Using SIESTA with LDA, the density, volume per atom and formation energy were calculated for 12 crystals of space group R3m that contain carbon. The table below shows what came out. The mean atomic mass is not a result of the calculations. It follows directly from the chemical formula.

| crystal | density (g/cm³) | volume per atom (Å³) | formation energy (eV/atom) | mean atomic mass (u) |
|---|---|---|---|---|
| Ge2Pb5C3 | 8.934 | 22.6 | 1.1370 | 121.7 |
| In4GeC2 | 6.718 | 19.6 | 0.8429 | 79.4 |
| GeSn2C | 6.133 | 21.8 | 0.6913 | 80.5 |
| TaSbC2 | 7.540 | 18.0 | 0.6897 | 81.7 |
| Si3Sn2C5 | 4.896 | 12.9 | 0.6891 | 38.2 |
| SiSnPbC | 7.598 | 20.0 | 0.4807 | 91.5 |
| Ti2Si3C5 | 3.582 | 11.1 | 0.2984 | 24.0 |
| Hf2Si3GeC4 | 7.029 | 13.3 | -0.0664 | 56.2 |
| HfVCN | 10.552 | 10.0 | -1.3847 | 63.9 |
| HfNbCN | 11.092 | 11.1 | -1.4997 | 74.4 |
| HfTaCN | 14.482 | 11.0 | -1.5117 | 96.4 |
| Ti4VCN4 | 5.672 | 9.1 | -2.0240 | 31.0 |

Of all the crystals in the table, Ge2Pb5C3 has the highest formation energy, at 1.1370 eV/atom, and Ti4VCN4 has the lowest formation energy, at -2.0240 eV/atom. As a rule, crystals with a larger volume per atom also have a higher formation energy, though the rule does not hold in every case. SiSnPbC does not follow this pattern. Its volume per atom of 20.0 Å³ is larger than the 18.0 Å³ of TaSbC2, yet its formation energy, 0.4807 eV/atom, is lower than that of TaSbC2 (0.6897 eV/atom).